# Band gaps for a set of crystals of space group R32 that contain oxygen

The band gaps of 10 crystals of space group R32 that contain oxygen were calculated with GPAW at the PW91 level and are collected in the table. Before the calculations, the structures were relaxed using PBEsol. Note on the columns: the mean atomic mass is taken from the formula, not calculated.

| crystal | mean atomic mass (u) | band gap (eV) |
|---|---|---|
| NaLiBi2O6 | 54 | 0.61 |
| LaAl2BiO6 | 50 | 2.76 |
| CoSnO3 | 45 | 0.00 |
| TiAl2BiO6 | 41 | 0.00 |
| SnSiO3 | 39 | 0.00 |
| LaYAl2O6 | 38 | 4.59 |
| SrAl2SnO6 | 36 | 0.77 |
| ZnCdC2O6 | 30 | 3.25 |
| ZnSiO3 | 28 | 3.30 |
| Al3GaO6 | 25 | 4.85 |

The mean atomic mass generally runs against the band gap: where one is larger, the other is usually lower. One exception is LaAl2BiO6, whose band gap of 2.76 eV is larger than the 0.00 eV of SnSiO3, whilst its mean atomic mass, 50 u, is higher than 39 u. Of the crystals listed, 3 contain tin. Their mean band gap is 0.26 eV, compared with 2.77 eV for the rest. Calculated with PW91, band gaps generally come out smaller than measured ones.